Below are mean nearest-neighbour distance, density and formation energy of 11 crystals that contain germanium. All values come from PET-OMat-S calculations in UPET 0.3.1.

```
crystal      structure  mean nearest-neighbour distance (Å)  density (g/cm³)  formation energy (eV/atom)
Si2Ge             C2/m                               2.3813              3.3                        0.02
Si4Ge6SnPb          P1                               2.4554              4.9                        0.11
Ti3VSi3Ge           Pm                               2.4891              4.9                       -0.61
HfTi7Si7Ge          Pm                               2.5102              5.3                       -0.74
InGe2Sb3Se8       C222                               2.8073              5.6                       -0.19
ScGeBiTe4        I-4m2                               2.9505              6.2                       -0.42
Ge2Pb3S5          R-3m                               2.8522              6.4                       -0.39
CoGe              C2/m                               2.3975              8.2                       -0.22
ZrCo5RuGe6        Cmm2                               2.4580              8.6                       -0.32
Ru4SiGe         P4/mmm                               2.4398              9.1                        0.08
Re6SiGeC2       P4/mmm                               2.2009             15.2                        0.50
```

The formation energy is highest for Re6SiGeC2, at 0.50 eV/atom, and lowest for HfTi7Si7Ge, at -0.74 eV/atom. The mean nearest-neighbour distance and the formation energy largely run against each other: a larger mean nearest-neighbour distance usually comes with a lower formation energy. One exception is Si4Ge6SnPb compared with Si2Ge: its mean nearest-neighbour distance is larger (2.4554 Å against 2.3813 Å), but its formation energy is higher (0.11 eV/atom against 0.02 eV/atom).